## Distance to the site's neighbours, maximum gap near the Fermi level and change in volume per atom for a set of point defects in crystals that contain tellurium

Each of the 9 point defects in crystals that contain tellurium in the table was calculated with r2SCAN using VASP, and the columns give their distance to the site's neighbours, maximum gap near the Fermi level and change in volume per atom.

```
crystal,crystal structure,defect,mean distance to neighbours (Å),max. gap near the Fermi level (eV),change in volume (%)
Bi2TeO2,I4/mmm,"Se-doped, cell of 25 atoms",3.714,0.30,-1.559
Zn4Cd4Te5Se3,Pm,12.5% Ga,2.739,0.50,-0.243
CdPbTeSe,R3m,14.3% Cl,3.171,0.57,-0.489
PbTe,rock salt,"Br-doped, cell of 32 atoms",3.341,0.74,0.181
ZnCdTe2,P3m1,25% As,2.546,0.90,-6.669
Cd4TeS3,P-43m,"P-doped, cell of 32 atoms",2.517,0.93,-0.098
Zn4Cd2Te3S3,Cm,"Hg-doped, cell of 36 atoms",2.672,0.95,0.079
Zn3CdTe2Se2,Pm,"P-doped, cell of 32 atoms",2.358,1.22,-1.165
Zn5TeSe2S2,I-4m2,20% Al,2.353,1.38,1.980
```

The largest maximum gap near the Fermi level in the table belongs to Zn5TeSe2S2 with 20% Al (1.38 eV), the smallest to Se-doped Bi2TeO2 (0.30 eV). On the whole, the distance to the site's neighbours is smaller where the maximum gap near the Fermi level is larger.

The trend does not hold for Br-doped PbTe and Zn4Cd4Te5Se3 with 12.5% Ga. With 0.74 eV, Br-doped PbTe has the larger maximum gap near the Fermi level (against 0.50 eV for Zn4Cd4Te5Se3 with 12.5% Ga), but its distance to the site's neighbours is larger: 3.341 Å against 2.739 Å. Taking the 3 crystals that contain sulfur as one group and the rest as another, the mean maximum gap near the Fermi level comes to 1.09 eV and 0.70 eV.